## Crystals of space group I4/mmm that contain carbon: Fermi velocity and lattice parameter c

In this experiment 6 crystals of space group I4/mmm that contain carbon were calculated with PBEsol in VASP, and their Fermi velocity and lattice parameter c are set out below.

| crystal | mean Fermi velocity (×10⁵ m/s) | c (Å) |
|---|---|---|
| LuC2 | 10.2 | 6.00 |
| YC2 | 9.4 | 6.15 |
| Si2C | 7.4 | 8.74 |
| LaC2 | 7.5 | 6.53 |
| GdC2 | 6.8 | 6.22 |
| KC2 | 1.1 | 7.20 |

The highest Fermi velocity belongs to LuC2 (10.2 ×10⁵ m/s) and the lowest to KC2 (1.1 ×10⁵ m/s). Sorting the table by lattice parameter c shows the Fermi velocity decreasing for the most part. A departure from this is found for Si2C and GdC2. Although the lattice parameter c of Si2C is larger (8.74 Å versus 6.22 Å), its Fermi velocity is higher (7.4 ×10⁵ m/s versus 6.8 ×10⁵ m/s).